### Calculated substitution energy and gap between filled and empty levels of silicon-doped crystals that contain sulfur

In the following table, 7 silicon-doped crystals that contain sulfur are compared by their substitution energy and gap between filled and empty levels, as calculated with rVV10 in the unnamed plane-wave code.

| crystal | crystal structure | defect | substitution energy (eV) | gap between filled and empty levels (eV) |
|---|---|---|---|---|
| WS2 | P6_3/mmc | Si-doped, cell of 24 atoms | 3.651 | 0.0 |
| PdGeS3 | C2/m | Si-doped, cell of 30 atoms | -0.884 | 1.0 |
| Sb2S3 | Pnma | Si-doped, cell of 40 atoms | 0.565 | 0.4 |
| GaIn3Se3S | P3m1 | Si-doped, cell of 32 atoms | 1.520 | 0.0 |
| Bi2Te2S | R-3m | Si-doped, cell of 35 atoms | 1.434 | 0.0 |
| GeS2 | P4_2/nmc | Si-doped, cell of 24 atoms | -0.867 | 0.8 |
| Bi4Se3S3 | Pm | Si-doped, cell of 40 atoms | 1.020 | 0.0 |

In most cases, a crystal with a higher substitution energy than another has the smaller gap between filled and empty levels of the two. At 3.651 eV, Si-doped WS2 has the highest substitution energy in the table, and Si-doped PdGeS3, at -0.884 eV, has the lowest. Each defect is neutral, and its energy is taken relative to the pure elements with which atoms are exchanged.